Calculated surface energy, minimum direct gap, ionisation energy and mean nearest-neighbour distance for films with (010) faces that contain arsenic

Here we have 12 films with (010) faces that contain arsenic, and for each one the table lists the surface energy, minimum direct gap, ionisation energy and mean nearest-neighbour distance, which we calculated with PBE in VASP 6.6.1.

```
crystal	crystal structure	film	surface energy (J/m²)	minimum direct gap (eV)	ionisation energy (eV)	mean nearest-neighbour distance (Å)
Al4GaAsP4(010)	Cm	3.9 Å	0.648	2.2	5.8	2.317
AlGa3AsP3(010)	Cm	3.9 Å	0.555	2.0	5.6	2.325
Al2GaAsP2(010)	Imm2	3.9 Å	0.601	2.0	5.6	2.329
Ga4SbAs2P(010)	Cm	4.1 Å	0.397	1.7	5.2	2.410
Al4As3P(010)	Cm	8.0 Å	0.731	1.5	5.5	2.408
AlIn2As2P(010)	Cm	8.4 Å	0.549	1.3	5.2	2.470
Al3SbAs2(010)	Imm2	12.5 Å	0.701	1.1	4.8	2.509
Al3Ga2Sb2As3(010)	Cm	8.4 Å	0.548	1.0	5.0	2.513
Al4GaSb4As(010)	Cm	8.7 Å	0.533	0.9	4.9	2.597
Ga2In3As5(010)	Cm	6.4 Å	0.502	0.8	4.9	2.543
In3AsP2(010)	Imm2	19.2 Å	0.575	0.6	5.0	2.584
GaIn5As6(010)	Cm	19.4 Å	0.463	0.3	4.8	2.600
```

If you sort by mean nearest-neighbour distance, the minimum direct gap mostly goes down, so a larger mean nearest-neighbour distance tends to come with a smaller minimum direct gap. Against the trend, Ga4SbAs2P(010) has a larger mean nearest-neighbour distance than Al4As3P(010), 2.410 Å against 2.408 Å, and a minimum direct gap that is larger, 1.7 eV against 1.5 eV.